The following table collects calculated density of states near the Fermi level and Fermi velocity for 9 crystals of the CsCl type. We obtain them with LDA+SOC in FLEUR. A relaxation with PBEsol precedes these calculations and supplies the structures. The formula alone fixes the mean atomic mass, so this column does not depend on the calculations.

| crystal | DOS within 0.2 eV of the Fermi level (states/eV per atom) | mean Fermi velocity (×10⁵ m/s) | mean atomic mass (u) |
|---|---|---|---|
| ZnAg | 0.242 | 14.63 | 87 |
| MgAg | 0.287 | 12.87 | 66 |
| LiAg | 0.291 | 10.11 | 57 |
| ZrRu | 0.308 | 6.26 | 96 |
| LuHg | 0.785 | 4.50 | 188 |
| LuCd | 0.840 | 4.20 | 144 |
| ScAg | 0.866 | 4.19 | 76 |
| LuZn | 0.905 | 3.68 | 120 |
| LuMg | 1.157 | 3.45 | 100 |

The density of states near the Fermi level ranges from 0.242 states/eV per atom for ZnAg to 1.157 states/eV per atom for LuMg. The crystal that comes first by density of states near the Fermi level comes last by Fermi velocity, and so on through the whole table. When one element moves down its group and the rest stays the same, the density of states near the Fermi level decreases each time: LuZn 0.905 states/eV per atom, LuCd 0.840 states/eV per atom, LuHg 0.785 states/eV per atom.